**Minimum direct gap and electron affinity of films that contain tellurium**

The minimum direct gap and electron affinity of 6 films that contain tellurium were calculated with VASP 6.6.1 at the optB88-vdW level and are collected in the table. Relaxation of the structures had been done with PBEsol ahead of these runs.

| crystal | crystal structure | film | minimum direct gap (eV) | electron affinity (eV) |
|---|---|---|---|---|
| Sn2TeS(010) | Cm | 8.5 Å | 0.8 | 4.0 |
| LaSbTe(101) | P4/nmm | 7.9 Å | 0.4 | 4.9 |
| Cs2TeCl6(111) | Fm-3m | 18.1 Å | 2.8 | 3.6 |
| GeSnTeSe(010) | R3m | 6.3 Å | 0.6 | 4.4 |
| Os3Te2Se4(001) | – | 9 Å, Te at the surface | 0.3 | 4.5 |
| Ge5Te2Se2S(010) | Cm | 8.0 Å | 0.8 | 4.3 |

Of these crystals, LaSbTe(101) has the largest electron affinity, at 4.9 eV, whilst Cs2TeCl6(111) has the smallest electron affinity, at 3.6 eV. In most cases a crystal with a larger electron affinity has a smaller minimum direct gap. Compare LaSbTe(101) and Os3Te2Se4(001): 4.9 eV against 4.5 eV for the electron affinity, but 0.4 eV against 0.3 eV for the minimum direct gap, so the minimum direct gap of LaSbTe(101) is larger despite its larger electron affinity.